Computed density of states near the Fermi level and work function for a set of films with (110) faces

Every value in the table below is a calculated one: the unnamed code was used with HISS to obtain the density of states near the Fermi level and work function of 13 films with (110) faces. The structures themselves come from an earlier relaxation with r2SCAN, not from the method used for the properties.

```
crystal        crystal structure    film  DOS within 0.2 eV of the Fermi level (states/eV per atom)  work function (eV)
Ti2TaBi(110)              P4/mmm   4.9 Å                                                       0.70                4.19
V8Au(110)                 I4/mmm  12.5 Å                                                       0.71                4.59
FeSi(110)              CsCl type  17.4 Å                                                       0.15                4.77
Ti4CO(110)                I4_1md   7.4 Å                                                       0.51                3.13
Nb8Au(110)                I4/mmm  13.7 Å                                                       0.78                4.53
Mg2TaPt3(110)             P4/mmm   8.1 Å                                                       0.46                4.50
TiRu2Si(110)             Heusler  10.5 Å                                                       0.24                4.23
ZrAg5(110)                P4/mmm   6.2 Å                                                       0.38                4.01
Sc3AuRu2(110)             P4/mmm   9.2 Å                                                       0.49                4.02
Ta3WMo2(110)              P4/mmm   9.0 Å                                                       0.61                4.93
La2BiTe(110)            I4_1/amd   9.2 Å                                                       0.49                3.09
TiAlCu2(110)             Heusler   4.2 Å                                                       0.65                4.18
Ta8Co(110)                I4/mmm  13.5 Å                                                       0.63                5.08
```

There is no obvious tendency connecting density of states near the Fermi level and work function in this table, so one cannot be used to guess the other. The work function is largest for Ta8Co(110) (5.08 eV) and smallest for La2BiTe(110) (3.09 eV).